Distance to the site's neighbours and change in volume per atom of nitrogen-doped crystals: calculated values

Below, 9 nitrogen-doped crystals are listed together with their distance to the site's neighbours and change in volume per atom, which were obtained from SevenNet-l3i5 calculations in SevenNet 0.13.0.

```
crystal  crystal structure                     defect  mean distance to neighbours (Å)  change in volume (%)
GeC              rock salt  N-doped, cell of 32 atoms                            2.213                 −0.22
SiO2                P6_322  N-doped, cell of 36 atoms                            1.668                  0.74
ZnCdO2                P3m1  N-doped, cell of 36 atoms                            2.065                 −0.02
WO3              ReO3 type  N-doped, cell of 32 atoms                            1.907                  0.34
SiGeO4              C222_1  N-doped, cell of 24 atoms                            1.790                  0.41
SiC                   Pmm2  N-doped, cell of 48 atoms                            1.602                  2.49
LiO               P6_3/mmc  N-doped, cell of 32 atoms                            1.350                  0.63
ReWO6               P4/mmm  N-doped, cell of 32 atoms                            1.830                  0.27
GaCuO2            P6_3/mmc  N-doped, cell of 32 atoms                            1.939                  0.56
```

For N-doped SiC a change in volume per atom of 2.49 % was obtained, the largest in the set, and for N-doped GeC one of −0.22 %, the smallest. A tendency is seen for the distance to the site's neighbours to fall as the change in volume per atom rises: a larger change in volume per atom mostly goes with a smaller distance to the site's neighbours. An exception is found in N-doped GaCuO2 and N-doped ReWO6: the change in volume per atom of N-doped GaCuO2 is larger (0.56 % against 0.27 %), yet its distance to the site's neighbours is larger (1.939 Å against 1.830 Å). Among the crystals, 3 contain silicon. Their mean change in volume per atom is 1.21 %, against 0.26 % for the remainder.